Mean nearest-neighbour distance and effective electron mass of crystals that contain antimony

This entry collects 11 crystals that contain antimony. For each one I list the mean nearest-neighbour distance and effective electron mass, calculated in Quantum ESPRESSO at the PBE level.

| crystal | structure | mean nearest-neighbour distance (Å) | electron mass (mₑ) |
|---|---|---|---|
| Hg4B3SbO10 | Cm | 1.6131 | 1.1 |
| TaSbO5 | Pm | 1.9393 | 0.5 |
| Li3SbAs2O6 | C2/m | 2.0438 | 0.4 |
| Ba2SbPO6 | Fm-3m | 2.0515 | 0.4 |
| GaBSbP | R3m | 2.1550 | 0.3 |
| Al4SbAsP2 | Amm2 | 2.4467 | 0.3 |
| Al3SbAsP | Cm | 2.4556 | 0.3 |
| Zr2Co2SbP | R3m | 2.4610 | 2.2 |
| Al3SbAs2 | P3m1 | 2.5152 | 0.1 |
| Al4Sb3As | Amm2 | 2.5969 | 0.1 |
| Ca3SbN | Pm-3m | 2.6338 | 0.2 |

Of all rows, Ca3SbN shows the largest mean nearest-neighbour distance, at 2.6338 Å. The smallest mean nearest-neighbour distance belongs to Hg4B3SbO10, at 1.6131 Å. As a rough rule, a larger mean nearest-neighbour distance comes with a smaller effective electron mass in these crystals. Zr2Co2SbP and Li3SbAs2O6 do not fit the trend: mean nearest-neighbour distance 2.4610 Å against 2.0438 Å, yet effective electron mass 2.2 mₑ against 0.4 mₑ, so the effective electron mass of Zr2Co2SbP is larger.